The Fermi velocity and density of states near the Fermi level shown here for 9 crystals that contain silver were obtained by calculation, with LDA as the method and SIESTA as the program. The structures used here were not relaxed with the same method. They had been relaxed earlier with PBEsol. The column for mean atomic mass is determined by the formula alone, not by the calculations.

| crystal | mean atomic mass (u) | mean Fermi velocity (×10⁵ m/s) | DOS within 0.2 eV of the Fermi level (states/eV per atom) |
|---|---|---|---|
| Ag3Au (R-3m) | 130.1 | 13.711 | 0.26 |
| InAg3 (Cu3Au type) | 109.6 | 12.708 | 0.29 |
| Li2AgGe (Heusler) | 48.6 | 10.140 | 0.29 |
| AgPdSn2 (P-3m1) | 112.9 | 9.912 | 0.36 |
| AgPt (WC type) | 151.5 | 8.689 | 0.39 |
| AgMo (WC type) | 101.9 | 6.036 | 0.73 |
| BaGaAg2 (R-3m) | 105.7 | 5.765 | 0.54 |
| CaAg (Cmcm) | 74.0 | 5.542 | 0.56 |
| Ti2AlAg (I4/mmm) | 57.6 | 3.285 | 1.27 |

No crystal in the table exceeds Ti2AlAg in density of states near the Fermi level, which reaches 1.27 states/eV per atom there, and none falls below Ag3Au, at 0.26 states/eV per atom. On the whole, crystals with a higher Fermi velocity have a lower density of states near the Fermi level, though there are exceptions. AgMo does not fit this tendency: its Fermi velocity is higher than that of BaGaAg2 (6.036 ×10⁵ m/s against 5.765 ×10⁵ m/s), yet its density of states near the Fermi level is higher (0.73 states/eV per atom against 0.54 states/eV per atom).